### Computed band gap and electron affinity for films with (001) faces

Below are calculated values for 11 films with (001) faces. The table gives the band gap and electron affinity, computed with HSE06 in VASP. The crystal structures were relaxed beforehand with another method, PBEsol.

```
crystal          crystal structure                    film  band gap (eV)  electron affinity (eV)
NaBH4(001)                P4_2/nmc                   8.7 Å            6.9                     0.8
KCl(001)                 rock salt                  12.5 Å            6.2                     1.0
LaTaO4(001)                 P2_1/c                  11.5 Å            5.4                     1.3
TiGeO4(001)                 P2_1/c                   4.9 Å            4.2                     4.1
TiO2(001)                        –  14 Å, O at the surface            4.1                     3.5
ZrTiO4(001)                   P2/c                   7.6 Å            4.0                     3.1
ZnWO4(001)                       –   7 Å, O at the surface            3.4                     5.3
LiGaO2(001)               I4_1/amd                   6.4 Å            3.0                     3.8
GeSnO4(001)                      –   8 Å, O at the surface            2.5                     6.0
Os3Se4S2(001)                    –   9 Å, S at the surface            0.8                     4.5
Zn3W3Se4O8(001)                  –  7 Å, Se at the surface            0.7                     4.5
```

- The largest band gap belongs to NaBH4(001), at 6.9 eV. The smallest belongs to Zn3W3Se4O8(001), at 0.7 eV.
- The band gap and the electron affinity tend to move in opposite directions. A larger band gap usually comes with a smaller electron affinity.
- TiGeO4(001) and ZrTiO4(001) go against this. TiGeO4(001) has a larger band gap (4.2 eV against 4.0 eV), yet its electron affinity is larger (4.1 eV against 3.1 eV).
- GeSnO4(001) and Zn3W3Se4O8(001) also break the trend. GeSnO4(001) has the larger band gap (2.5 eV against 0.7 eV), but its electron affinity is larger (6.0 eV against 4.5 eV).